VASP 6.6.1 calculations with r2SCAN give the effective electron mass and mean nearest-neighbour distance of the 18 crystals of space group Cm listed here.

| crystal | electron mass (mₑ) | mean nearest-neighbour distance (Å) |
|---|---|---|
| Ga4In2As5P | 0.044 | 2.4560 |
| Ga2In4As3P3 | 0.053 | 2.4609 |
| In3AsP2 | 0.056 | 2.5699 |
| Cd4HgTe2Se3 | 0.060 | 2.6980 |
| NaGaHg2Se3S | 0.099 | 2.4603 |
| Al3In3As5P | 0.102 | 2.4780 |
| AlGaIn3AsP4 | 0.103 | 2.4330 |
| Ge2Bi2Te4S | 0.158 | 2.7278 |
| MgZn4CdO6 | 0.195 | 1.9804 |
| Cd5PbSe4S2 | 0.221 | 2.6194 |
| AlGaSbP | 0.232 | 2.4511 |
| Mg3Zn2CdO6 | 0.294 | 1.9821 |
| YAl4InN6 | 0.311 | 1.9389 |
| ScAl3N4 | 0.327 | 1.9058 |
| LaLu5Al2O12 | 0.415 | 1.9766 |
| Sc3AlIn2N6 | 0.521 | 2.1862 |
| Li2AsPS6 | 2.390 | 2.1620 |
| LaSc5Al2O12 | 2.901 | 1.9225 |

Ge2Bi2Te4S has the largest mean nearest-neighbour distance (2.7278 Å), ScAl3N4 the smallest (1.9058 Å). Where the mean nearest-neighbour distance is larger, the effective electron mass is usually smaller. Ge2Bi2Te4S and Ga4In2As5P run against this trend. The mean nearest-neighbour distance of Ge2Bi2Te4S is larger (2.7278 Å against 2.4560 Å), but its effective electron mass is larger (0.158 mₑ against 0.044 mₑ). The mean nearest-neighbour distance barely separates YAl4InN6 (1.9389 Å) from LaSc5Al2O12 (1.9225 Å), whereas the effective electron mass does: 0.311 mₑ against 2.901 mₑ.